# Crystals of space group I-42d that contain nitrogen: density, volume per atom and minimum direct gap

The table lists the density, volume per atom and minimum direct gap of 8 crystals of space group I-42d that contain nitrogen. All values were calculated with PBEsol in VASP.

| crystal | density (g/cm³) | volume per atom (Å³) | minimum direct gap (eV) |
|---|---|---|---|
| ScInN2 | 5.252 | 14.84 | 2.31 |
| ZnCN2 | 3.356 | 13.04 | 3.86 |
| CaGeN2 | 4.483 | 13.03 | 2.76 |
| ScAlN2 | 3.384 | 12.26 | 2.63 |
| CaSiN2 | 3.350 | 11.92 | 4.16 |
| MgSiN2 | 3.146 | 10.61 | 3.56 |
| LiPN2 | 2.943 | 9.30 | 4.50 |
| BeSiN2 | 3.241 | 8.34 | 3.41 |

Of all crystals listed, ScInN2 has the highest density (5.252 g/cm³). LiPN2 has the lowest density (2.943 g/cm³). The volume per atom generally increases with the density. This holds for most, though not necessarily all, of the crystals. Compare CaGeN2 with ZnCN2. The density is 4.483 g/cm³ for CaGeN2 and 3.356 g/cm³ for ZnCN2. The volume per atom, however, is 13.03 Å³ for CaGeN2 and 13.04 Å³ for ZnCN2, so that of CaGeN2 is smaller. Each density in this study is computed from the mean atomic mass and the volume per atom. The mass in u is divided by the volume in Å³. The factor 1.6605 then converts this ratio to g/cm³.